Listed here are the minimum direct gap, maximum zone-centre phonon frequency without LO shift and minimum optical phonon frequency of 8 crystals of space group R-3, as obtained from LDA calculations run in SIESTA 5.4.2.

```
crystal    minimum direct gap (eV)  max. phonon at Γ, no LO shift (cm⁻¹)  min. optical phonon at Γ (cm⁻¹)
MgHfF6                       7.527                                707.54                           -52.49
LiTaO3                       4.431                                797.75                           120.82
LiNbO3                       3.846                                783.68                           172.32
HfCdO3                       3.296                                667.70                           114.05
Li2TaNbO6                    2.953                                911.76                           -41.86
CdSiO3                       2.859                                787.67                           127.32
AgPO3                        1.398                                878.06                            98.03
CdSnO3                       1.113                                612.36                           114.18
```

The minimum optical phonon frequency does not follow the minimum direct gap in any clear way here. The largest minimum direct gap in the table belongs to MgHfF6, at 7.527 eV. The smallest belongs to CdSnO3, at 1.113 eV. The table lists the phonon frequencies. A value below zero should be understood as an imaginary frequency, which shows that this form of the structure is not stable.